**Density and lattice parameter a of crystals of space group R-3c that contain nitrogen**

Here we give the density and lattice parameter a for 6 crystals of space group R-3c that contain nitrogen. These are calculated values, obtained with MACE-MPA-0 in MACE.

| crystal | density (g/cm³) | a (Å) |
|---|---|---|
| NaNO3 | 2.124 | 5.17 |
| Ti3N2 | 5.104 | 5.14 |
| Zr3N | 6.555 | 5.65 |
| Zr3N2 | 6.874 | 5.63 |
| CrMo2N3 | 8.384 | 4.84 |
| Hf3N2 | 13.410 | 5.56 |

Of all the crystals in the table, Zr3N has the largest lattice parameter a (5.65 Å) and CrMo2N3 has the smallest lattice parameter a (4.84 Å). Set against the lattice parameter a, the density of these crystals shows no evident trend. The series Ti3N2 5.14 Å, Zr3N2 5.63 Å, Hf3N2 5.56 Å shows no steady trend in lattice parameter a down the group.